**Computed density and formation energy of crystals that contain antimony**

The following 12 crystals that contain antimony were calculated with RPBE in VASP 6.6.1, and the table reports their density and formation energy. The mean atomic mass requires no calculation beyond the chemical formula of each crystal. Calculations with RPBE usually yield slightly larger volumes than measured, and hence slightly lower densities.

| crystal | density (g/cm³) | formation energy (eV/atom) | mean atomic mass (u) |
|---|---|---|---|
| BaMg2Sb2 (P-3m1) | 4.2 | -0.77 | 86 |
| MgSiSbN (P3m1) | 3.8 | -0.27 | 47 |
| AlSb (zinc blende) | 4.0 | -0.19 | 74 |
| Al2GaInSb4 (P-4m2) | 4.6 | -0.17 | 91 |
| GaInSb2 (P-4m2) | 5.2 | -0.16 | 107 |
| GaInSb2 (P3m1) | 5.2 | -0.14 | 107 |
| Al2GaBiSb4 (P-4m2) | 4.9 | -0.05 | 102 |
| GaBSbP (P3m1) | 4.8 | -0.02 | 58 |
| Ag2AuSb (P3m1) | 10.5 | 0.11 | 134 |
| Zn2CdSb2P4 (P-42m) | 4.4 | 0.16 | 68 |
| Zn3Sb2P4 (P-43m) | 4.2 | 0.16 | 63 |
| BiSbN2Cl2 (Cmmm) | 5.6 | 0.39 | 72 |

The density is highest for Ag2AuSb and lowest for MgSiSbN, with values of 10.5 g/cm³ and 3.8 g/cm³ respectively. There is a general tendency for the mean atomic mass to increase along with the density, with some departures from it.

The trend does not hold for GaBSbP and AlSb. Although the density of GaBSbP is higher (4.8 g/cm³ compared with 4.0 g/cm³), its mean atomic mass of 58 u is lower than the 74 u of AlSb. In AlSb, the atoms are heavier than in GaBSbP, yet AlSb is the less dense crystal. The reason is the volume per atom, 31.0 Å³ compared with 20.1 Å³, because density is obtained by dividing the mean atomic mass by the volume per atom.